Results for crystals of space group P3m1: degree of spin polarisation near the Fermi level and net spin moment per atom

Below are degree of spin polarisation near the Fermi level and net spin moment per atom of 12 crystals of space group P3m1. All values come from PBE calculations run in FLEUR.

```
crystal	degree of spin polarisation (%)	net moment per atom (μB)
LaLu2TiO6	100	0.10
AlNi2Ag	38	0.11
NiCu2Ir	34	0.19
NiAg2Pt	60	0.21
CoNi2Pt3Si3	46	0.22
CoNi2Ir3Si3	19	0.31
CoSnN2	15	0.46
TaCoRe	49	0.71
Mn2Hg2Te3Se	8	0.71
CoNiCu	68	0.74
Co2NiIr	24	1.08
Fe2Co7Pd	66	1.68
```

No clear link between the net spin moment per atom and the degree of spin polarisation near the Fermi level is visible here. The 3 crystals that contain iridium have a mean degree of spin polarisation near the Fermi level of 26 %. The others average 50 %.